We calculated the elastic constant C13, maximum zone-centre phonon frequency without LO shift and refractive index of 9 crystals that contain nitrogen with PBEsol in VASP and list the results below.

\begin{tabular}{lrrr}
\hline
crystal & C13 (GPa) & max. phonon at Γ, no LO shift (cm⁻¹) & long-wavelength refractive index \\
\hline
NaTaN2 (R-3m) & 39.4 & 664.43 & 2.999 \\
ZrSi5N8 (R-3m) & 120.2 & 925.69 & 2.557 \\
Al5GaN6 (R3) & 103.8 & 716.91 & 2.178 \\
Sc3Ga2InN6 (P3m1) & 104.9 & 656.65 & 3.094 \\
Zr3Si3N8 (R3) & 87.5 & 887.61 & 2.683 \\
Zr3Ge3N8 (R-3m) & 135.4 & 826.30 & 3.063 \\
Sr2BIN2 (R-3m) & 28.2 & 1716.66 & 2.009 \\
YScInN3 (P3m1) & 98.7 & 587.42 & 3.066 \\
HfZnGa2N4 (I-42m) & 144.8 & 734.52 & 2.542 \\
\hline
\end{tabular}

Crystals with a higher refractive index tend to have a lower maximum zone-centre phonon frequency without LO shift. Zr3Si3N8 is an exception: its refractive index is higher than that of Al5GaN6 (2.683 against 2.178), yet its maximum zone-centre phonon frequency without LO shift is higher (887.61 cm⁻¹ against 716.91 cm⁻¹). No crystal in the table exceeds Sr2BIN2 in maximum zone-centre phonon frequency without LO shift, at 1716.66 cm⁻¹, and none falls below YScInN3, at 587.42 cm⁻¹.